# Maximum zone-centre phonon frequency without LO shift and mean nearest-neighbour distance for a set of crystals of space group R-3m

We consider 10 crystals of space group R-3m. Their maximum zone-centre phonon frequency without LO shift and mean nearest-neighbour distance, given in the table, are results of PBE calculations carried out in the unnamed code.

| crystal | max. phonon at Γ, no LO shift (cm⁻¹) | mean nearest-neighbour distance (Å) |
|---|---|---|
| AlIn | 193.3 | 3.107 |
| Ba4MgCdSn2 | 138.7 | 3.664 |
| LaY4N5 | 530.3 | 2.482 |
| TiNbN2 | 544.5 | 2.147 |
| ZnAl | 241.6 | 2.818 |
| Zr3Hf2N5 | 507.2 | 2.276 |
| Cs4NbBiCl12 | 345.1 | 2.772 |
| LiCoO2 | 568.6 | 1.977 |
| MgZn3Se4 | 269.2 | 2.693 |
| AlAu | 229.2 | 2.711 |

The mean nearest-neighbour distance and the maximum zone-centre phonon frequency without LO shift tend to move in opposite directions: where the mean nearest-neighbour distance is larger, the maximum zone-centre phonon frequency without LO shift is mostly lower. Consider, as a counterexample, LaY4N5 and Zr3Hf2N5. The mean nearest-neighbour distance is 2.482 Å for LaY4N5 and 2.276 Å for Zr3Hf2N5, whereas the maximum zone-centre phonon frequency without LO shift is 530.3 cm⁻¹ and 507.2 cm⁻¹, so the maximum zone-centre phonon frequency without LO shift of LaY4N5 is higher despite its larger mean nearest-neighbour distance. The mean nearest-neighbour distance ranges from 1.977 Å for LiCoO2 to 3.664 Å for Ba4MgCdSn2.